**Films with (001) faces compared by ionisation energy, minimum direct gap and electron affinity**

Each row of the table belongs to one of 12 films with (001) faces and gives ionisation energy, minimum direct gap and electron affinity, calculated with HSE06 in VASP. The crystal structures were relaxed beforehand with another method, PBE.

```
crystal,crystal structure,film,ionisation energy (eV),minimum direct gap (eV),electron affinity (eV)
Ge(001),diamond,"17.3 Å, H-capped",4.851,1.1,3.733
PbTe(001),rock salt,19.7 Å,5.054,1.5,3.513
Si(001),C2/m,"17.4 Å, H-capped",5.214,1.7,3.780
CdSbS2Cl(001),Pnma,12.8 Å,5.982,1.7,4.344
MgO(001),rock salt,17.0 Å,6.396,5.0,1.411
CsI3(001),Pnma,10.5 Å,6.754,2.8,3.918
SnO2(001),rutile,4.9 Å,7.408,2.1,5.579
ZrSiO4(001),I4_1/a,13.3 Å,8.565,5.8,2.849
GeSnO4(001),P2/c,10.1 Å,8.613,2.2,6.382
BiF3(001),Pnma,7.6 Å,8.735,5.7,3.004
AlPO4(001),P2_1,9.0 Å,9.081,5.5,3.629
GeO2(001),P4_12_12,9.1 Å,9.340,3.8,5.589
```

At the top of the range, ZrSiO4(001) reaches a minimum direct gap of 5.8 eV. At the bottom stands Ge(001) with 1.1 eV. Crystals with a higher ionisation energy mostly have a larger minimum direct gap as well, though not without exceptions. Compare GeO2(001) with ZrSiO4(001): GeO2(001) has the higher ionisation energy, 9.340 eV against 8.565 eV, and still its minimum direct gap (3.8 eV) is smaller than that of ZrSiO4(001) (5.8 eV). GeSnO4(001) and MgO(001) also go against the tendency. The ionisation energy of GeSnO4(001) is higher, 8.613 eV compared with 6.396 eV, but the minimum direct gap of GeSnO4(001) is smaller, 2.2 eV compared with 5.0 eV.